This table collects calculated values for 13 molybdenum-doped crystals. The properties shown are change in volume per atom, distance to the site's neighbours, maximum atomic spin moment and substitution energy, and every value comes from r2SCAN calculations in the unnamed plane-wave code.

```
crystal   crystal structure                      defect  change in volume (%)  mean distance to neighbours (Å)  max. spin moment of an atom (μB)  substitution energy (eV)
InCuSe2               I-42d  Mo-doped, cell of 32 atoms                -1.087                            2.463                              0.83                     2.333
Sn                  diamond  Mo-doped, cell of 32 atoms                -0.888                            2.729                              1.94                     3.054
Nb2Cu3O8                P-1  Mo-doped, cell of 26 atoms                -0.748                            1.963                              0.66                     2.379
Ba4Ta2O9             P6_3/m  Mo-doped, cell of 30 atoms                -0.724                            1.866                              0.41                     3.979
In2O3                  R-3c  Mo-doped, cell of 40 atoms                -0.302                            2.135                              1.66                     0.676
MgTe               wurtzite  Mo-doped, cell of 48 atoms                -0.027                            2.811                              3.06                     4.268
MgSe            zinc blende  Mo-doped, cell of 54 atoms                 0.191                            2.619                              2.91                     4.740
GaP             zinc blende  Mo-doped, cell of 32 atoms                 0.328                            2.351                              0.65                     2.420
TiPt3            Cu3Au type  Mo-doped, cell of 32 atoms                 0.351                            2.790                              1.73                     3.251
CrRh3            Cu3Au type  Mo-doped, cell of 32 atoms                 0.428                            2.683                              2.85                    -0.421
Bi2SeO2              I4/mmm  Mo-doped, cell of 25 atoms                 0.489                            2.129                              1.74                     0.627
MnNi3            Cu3Au type  Mo-doped, cell of 32 atoms                 0.688                            2.512                              3.68                     0.818
LuAsO4             I4_1/amd  Mo-doped, cell of 48 atoms                 1.130                            1.821                              0.42                    -0.925
```

As a rule, crystals with a larger distance to the site's neighbours also have a larger maximum atomic spin moment, though the rule does not hold in every case. Mo-doped TiPt3 does not follow this pattern. Its distance to the site's neighbours of 2.790 Å is larger than the 2.512 Å of Mo-doped MnNi3, yet its maximum atomic spin moment, 1.73 μB, is smaller than that of Mo-doped MnNi3 (3.68 μB). It is instructive to compare Mo-doped MgTe with Mo-doped TiPt3. Their distance to the site's neighbours is almost the same (2.811 Å and 2.790 Å), yet the maximum atomic spin moment is 3.06 μB for Mo-doped MgTe and 1.73 μB for Mo-doped TiPt3. All defects in this section are neutral. Their energies refer to atoms being exchanged with the pure elements.